The table covers 6 crystals that contain palladium. Its columns give the volume per atom and density of states near the Fermi level, as calculated with optPBE-vdW in VASP 6.6.1.

<table>
<tr><th>crystal</th><th>volume per atom (Å³)</th><th>DOS within 0.2 eV of the Fermi level (states/eV per atom)</th></tr>
<tr><td>Cu2Pd (I4/mmm)</td><td>13.31</td><td>0.27</td></tr>
<tr><td>Pd6SiGe2 (P-62m)</td><td>15.26</td><td>0.24</td></tr>
<tr><td>TiPdSiGe (Pmn2_1)</td><td>15.73</td><td>0.36</td></tr>
<tr><td>Al3Pd2 (P-3m1)</td><td>16.37</td><td>0.24</td></tr>
<tr><td>InAuPd2 (P4/mmm)</td><td>17.34</td><td>0.17</td></tr>
<tr><td>PdSnCl6 (R-3)</td><td>24.47</td><td>0.89</td></tr>
</table>

These crystals show no clear trend in the volume per atom with the density of states near the Fermi level. The volume per atom ranges from 13.31 Å³ for Cu2Pd to 24.47 Å³ for PdSnCl6.